## Table of distance to the site's neighbours and change in volume per atom for point defects in crystals that contain cadmium

Each of the 11 point defects in crystals that contain cadmium in this table has its distance to the site's neighbours and change in volume per atom given, calculated with PET-OMAD-S+D3(BJ) in UPET 0.3.1.

| crystal | crystal structure | defect | mean distance to neighbours (Å) | change in volume (%) |
|---|---|---|---|---|
| Zn4Cd8Te4Se5S3 | P1 | 12.5% Au | 2.5991 | −1.34 |
| MgCdTeS | Cm | 25% Al, −0.5% biaxial strain in the (11-20) plane | 2.5414 | −1.10 |
| Cd5Se2S3 | I-4m2 | 10% Ag | 2.5031 | −1.07 |
| CdHgS2 | Pna2_1 | Au-doped, cell of 32 atoms | 2.4194 | −1.01 |
| Zn3Cd2Se4S | R3m | Ga-doped, cell of 40 atoms | 2.3359 | −0.88 |
| ZnCdTe2 | P-4m2 | 12.5% Ag | 2.6963 | −0.68 |
| MgZn3Cd2O6 | C2 | 12.5% Sb | 2.1206 | 0.51 |
| CdZnS2 | P-4m2 | 12.5% In | 2.4701 | 0.61 |
| ZnCdSeS | R3m | Cl-doped, cell of 28 atoms | 2.6195 | 0.86 |
| ZnCd3S4 | P-43m | 12.5% In | 2.4613 | 0.94 |
| Mg2ZnCdO4 | P3m1 | 25% Cl | 2.5726 | 18.00 |

The distance to the site's neighbours ranges from 2.1206 Å for MgZn3Cd2O6 with 12.5% Sb up to 2.6963 Å for ZnCdTe2 with 12.5% Ag. No clear link between the change in volume per atom and the distance to the site's neighbours shows up in these rows. The 3 crystals that contain tellurium have a mean distance to the site's neighbours of 2.6123 Å. The others average 2.4378 Å.